Calculated mean nearest-neighbour distance and density of crystals that contain strontium

Using UPET and PET-OMAD-S, we calculated the mean nearest-neighbour distance and density for 17 crystals that contain strontium, and the table shows the results. The average atomic mass comes from the chemical formula rather than from the calculations.

```
crystal	structure	mean nearest-neighbour distance (Å)	mean atomic mass (u)	density (g/cm³)
K2Ba3Sr3	R3m	4.22	94.13	2.6
SrCN2	R-3m	1.58	31.91	3.1
Sr2CaS3	P-3m1	2.91	51.92	3.4
Sr2N	R-3m	2.57	63.08	3.4
SrSiP	R3	2.61	48.89	3.6
Sr4SO3	Pm-3m	2.70	53.82	4.5
SrTiO3	I4/mcm	2.08	36.70	5.2
Sr2Nb2O7	Cmc2_1	2.01	43.00	5.2
SrCaGa8	Cmmm	2.69	68.55	5.7
Sr2LiReO6	P4/mmm	2.06	46.44	6.4
SrPbSe2	P4/mmm	3.07	113.19	6.5
Sr2HfO4	Pbam	2.20	59.68	6.8
SrGa2CdPd	P4/nmm	2.72	89.18	7.0
SrAg3	Cu3Au type	3.16	102.81	7.7
SrCaPt3O8	R3m	2.07	64.69	7.9
BaSrHf2O6	Pmm2	2.22	67.79	8.0
SrPt2	cubic Laves	2.90	159.26	13.6
```

Here mean nearest-neighbour distance and mean atomic mass go hand in hand. Where the mean nearest-neighbour distance is larger, the mean atomic mass is usually higher too. Compare Sr2CaS3 with BaSrHf2O6. Sr2CaS3 has a larger mean nearest-neighbour distance, 2.91 Å against 2.22 Å, and still its mean atomic mass, at 51.92 u, is lower than that of BaSrHf2O6, at 67.79 u.